### Formation energies computed for crystals of space group Pm

For 8 crystals of space group Pm, the formation energies were calculated with LDA in Quantum ESPRESSO and collected in the table below. Mean atomic masses were taken from the composition given by each formula and were not part of the calculated results.

| crystal | mean atomic mass (u) | formation energy (eV/atom) |
|---|---|---|
| Hf5Nb3 | 146 | 0.1574 |
| Zr5Nb3 | 92 | 0.1570 |
| Ti5Nb3 | 65 | 0.0883 |
| Hf2CoPtSi4 | 90 | -0.5552 |
| Ni3PdSi4 | 49 | -0.5826 |
| Mg3Cd5O8 | 48 | -1.8015 |
| Mg3Zn5O8 | 33 | -2.1582 |
| Ta2VPO10 | 43 | -2.7069 |

Crystals with a higher mean atomic mass tended to have a higher formation energy as well. An exception was Hf2CoPtSi4: its mean atomic mass of 90 u was higher than the 65 u of Ti5Nb3, yet its formation energy, -0.5552 eV/atom, was lower than that of Ti5Nb3, 0.0883 eV/atom. The formation energy increased at every step along Ti5Nb3 0.0883 eV/atom, Zr5Nb3 0.1570 eV/atom, Hf5Nb3 0.1574 eV/atom, in which only one element changed, moving down its group.